Table of minimum direct gap, mean nearest-neighbour distance and formation energy: crystals of space group R3m

The following table holds 10 crystals of space group R3m together with their minimum direct gap, mean nearest-neighbour distance and formation energy, all calculated by me with PBEsol in GPAW.

| crystal | minimum direct gap (eV) | mean nearest-neighbour distance (Å) | formation energy (eV/atom) |
|---|---|---|---|
| ScBiO3 | 3.3 | 2.05 | -2.3939 |
| GaInAsP | 0.3 | 2.44 | -0.2676 |
| AlCdAsSe | 1.0 | 2.48 | -0.4933 |
| Li2IBr | 3.9 | 2.58 | -1.5085 |
| Sn4TeS7 | 0.3 | 2.60 | -0.3876 |
| GeSe | 0.3 | 2.67 | -0.2590 |
| LiAsSe2 | 1.2 | 2.70 | -0.5164 |
| NaYBr2Cl2 | 3.8 | 2.81 | -1.9872 |
| Na2Li2TeSe | 2.1 | 2.82 | -0.9891 |
| Cs2SeI3Br3 | 1.3 | 2.95 | -1.0485 |

Knowing the minimum direct gap of a crystal in this table tells me little about its mean nearest-neighbour distance.